Calculated maximum atomic spin moment and maximum gap near the Fermi level of point defects in crystals that contain magnesium

The table below lists the calculated maximum atomic spin moment and maximum gap near the Fermi level of 8 point defects in crystals that contain magnesium, obtained with PBEsol+D3(BJ) in SIESTA. All geometries come from an earlier relaxation with PBE.

\begin{tabular}{lrrrr}
\hline
crystal & crystal structure & defect & max. spin moment of an atom (μB) & max. gap near the Fermi level (eV) \\
\hline
Mg5ZnO6 & C2/m & Mg vacancy (site 2 of 3), cell of 35 atoms & 0.293 & 3.409 \\
Mg4Si3SnN8 & C2 & Al-doped, cell of 32 atoms & 0.095 & 2.745 \\
MgZnGe2O6 & R3 & Mg vacancy, cell of 39 atoms & 0.202 & 2.613 \\
Mg2SiSnN4 & C2 & Al-doped, cell of 32 atoms & 0.187 & 2.276 \\
Mg2SiGeN4 & Pc & N vacancy (site 4 of 4), cell of 31 atoms & 0.278 & 1.765 \\
MgZn3O4 & Pm & Zn vacancy (site 3 of 3), cell of 31 atoms & 0.297 & 1.516 \\
Mg3Zn2CdO6 & Cm & Zn vacancy (site 1 of 2), cell of 35 atoms & 0.385 & 1.419 \\
MgZnO2 & P3m1 & 11.1\% Ag & 0.312 & 1.195 \\
\hline
\end{tabular}

Of all entries, the Zn vacancy in Mg3Zn2CdO6 shows the largest maximum atomic spin moment (0.385 μB), while Al-doped Mg4Si3SnN8 shows the smallest (0.095 μB). If the rows are compared pairwise, the one with the larger maximum atomic spin moment usually has the smaller maximum gap near the Fermi level.

The Mg vacancy in Mg5ZnO6 runs against this trend. Its maximum atomic spin moment is larger than that of Al-doped Mg2SiSnN4 (0.293 μB against 0.187 μB), yet its maximum gap near the Fermi level is larger (3.409 eV against 2.276 eV). Averaged over the 5 crystals that contain oxygen, the maximum atomic spin moment comes to 0.298 μB, compared with 0.187 μB for the rest.